Table of density of states near the Fermi level and ionisation energy for single layers that contain tellurium

The following table summarises density of states near the Fermi level and ionisation energy for 6 single layers that contain tellurium. The values were computed in VASP at the rev-vdW-DF2 level.

\begin{tabular}{lrr}
\hline
crystal & DOS within 0.2 eV of the Fermi level (states/eV per atom) & ionisation energy (eV) \\
\hline
WTe2 & 0.17 & 4.91 \\
MoTe2 & 0.25 & 5.10 \\
WMoTe4 & 0.19 & 5.00 \\
W2Te3S & 0.25 & 4.97 \\
TiTe2 & 0.50 & 5.48 \\
VTe2 & 0.64 & 5.25 \\
\hline
\end{tabular}

Of the crystals listed, TiTe2 has the highest ionisation energy, at 5.48 eV, and WTe2 the lowest, at 4.91 eV. The ionisation energy and the density of states near the Fermi level tend to rise together, with a higher ionisation energy usually accompanied by a higher density of states near the Fermi level. An exception is seen for WMoTe4 and W2Te3S: WMoTe4 has the higher ionisation energy of the two (5.00 eV against 4.97 eV), yet its density of states near the Fermi level is lower (0.19 states/eV per atom against 0.25 states/eV per atom).